## Maximum shift of a host atom and outward shift of the neighbours of point defects in crystals that contain oxygen

For 7 point defects in crystals that contain oxygen, the maximum shift of a host atom and outward shift of the neighbours given here were calculated with MACE-MPA-0, using MACE.

| crystal | crystal structure | defect | max. shift of a host atom (Å) | mean outward shift of neighbours (Å) |
|---|---|---|---|---|
| ZrHfO4 | I4_1/a | Zr-on-Hf antisite, cell of 24 atoms | 0.03 | 0.031 |
| NaInO2 | R-3m | Na vacancy, +2.4% biaxial strain in the (0001) plane, cell of 27 atoms | 0.09 | 0.091 |
| MnP2O6 | P-31m | O vacancy, cell of 26 atoms | 0.14 | -0.012 |
| BaSnO3 | Cmmm | Ba vacancy, −1.2% biaxial strain in the (110) plane, cell of 29 atoms | 0.15 | 0.128 |
| Ta2O5 | C2/c | O vacancy (site 3 of 3), cell of 27 atoms | 0.26 | 0.155 |
| TiWBi2O8 | C2 | Bi vacancy (site 1 of 2), cell of 23 atoms | 0.34 | 0.152 |
| MgZnO2 | Amm2 | O vacancy (site 6 of 6), cell of 23 atoms | 0.53 | -0.019 |

The largest maximum shift of a host atom in the table belongs to the O vacancy in MgZnO2 (0.53 Å), the smallest to the Zr-on-Hf antisite in ZrHfO4 (0.03 Å). For this set of crystals, knowing the outward shift of the neighbours gives little indication of the maximum shift of a host atom.